Screening results: mean nearest-neighbour distance and maximum atomic spin moment for crystals of space group P3m1

This table brings together the mean nearest-neighbour distance and maximum atomic spin moment of 6 crystals of space group P3m1. The numbers come from calculations with PBEsol in Quantum ESPRESSO. The column with the mean atomic mass needs no calculation, since it follows from the chemical formula.

```
crystal,mean atomic mass (u),mean nearest-neighbour distance (Å),max. spin moment of an atom (μB)
MnFePd9Pt,105.3,2.694,3.91
LaTiO3,47.0,2.148,0.62
CoIrRu,117.4,2.558,1.52
Mn2SeS,55.2,2.429,4.14
Mn3Cu3Sb2P,70.0,2.463,3.75
MnCdS2,57.9,2.418,4.09
```

The largest mean nearest-neighbour distance belongs to MnFePd9Pt and the smallest mean nearest-neighbour distance to LaTiO3, with 2.694 Å and 2.148 Å respectively. Sorting the table by mean nearest-neighbour distance shows that the mean atomic mass mostly increases along with it, in the sense that a larger mean nearest-neighbour distance tends to go with a higher mean atomic mass. Not every crystal fits, though. MnFePd9Pt has a mean nearest-neighbour distance of 2.694 Å against 2.558 Å for CoIrRu, but its mean atomic mass, at 105.3 u, is lower than the 117.4 u of CoIrRu.